For 8 films with (001) faces that contain oxygen, the table gives the electron affinity, mean nearest-neighbour distance and band gap that the unnamed code yields at the r2SCAN level.

| crystal | crystal structure | film | electron affinity (eV) | mean nearest-neighbour distance (Å) | band gap (eV) |
|---|---|---|---|---|---|
| Th2CeO6(001) | Immm | 11.7 Å | 2.7 | 2.31 | 1.982 |
| Ag2CO3(001) | P2_1/m | 14.8 Å | 5.4 | 1.58 | 1.123 |
| TaInO4(001) | P2/c | 10.4 Å | 3.7 | 1.94 | 3.334 |
| HfGeO4(001) | I4_1/a | 8.0 Å | 3.5 | 1.83 | 4.388 |
| ZrO2(001) | Pnma | 14.5 Å | 2.0 | 2.00 | 4.382 |
| GeO2(001) | rutile | 7.3 Å | 6.0 | 1.82 | 1.274 |
| Al2Ga2GeO8(001) | C2/m | 15.2 Å | 4.8 | 1.82 | 2.151 |
| ScVO4(001) | I4_1/a | 10.6 Å | 5.3 | 1.79 | 2.788 |

Where the electron affinity is larger, the band gap is usually smaller. An exception is TaInO4(001), whose electron affinity of 3.7 eV is larger than that of Th2CeO6(001) (2.7 eV), while its band gap, 3.334 eV, is larger than that of Th2CeO6(001), 1.982 eV.